### Band gaps of crystals of space group P6_3mc

This page collects calculated band gaps for 6 crystals of space group P6_3mc. The calculations were carried out in VASP at the LAK level. The crystal structures had been relaxed with r2SCAN before these calculations. The mean atomic mass column is obtained from the formula alone, not from the calculations.

| crystal | band gap (eV) | mean atomic mass (u) |
|---|---|---|
| AlGaInP3 | 1.8 | 50.74 |
| AlGaInN3 | 1.7 | 42.26 |
| AlGaInAs3 | 1.0 | 72.72 |
| AlGaInSb3 | 0.3 | 96.13 |
| ScAuGe | 0.0 | 104.85 |
| WSiC2 | 0.0 | 58.99 |

A tendency can be seen for the band gap to be smaller in crystals whose mean atomic mass is higher. This does not hold for every pair. AlGaInSb3 has a higher mean atomic mass than WSiC2 (96.13 u against 58.99 u), but a larger band gap (0.3 eV against 0.0 eV). When one element is replaced by the next one down its group, the band gap does not change in one direction throughout: AlGaInN3 1.7 eV, AlGaInP3 1.8 eV, AlGaInAs3 1.0 eV, AlGaInSb3 0.3 eV.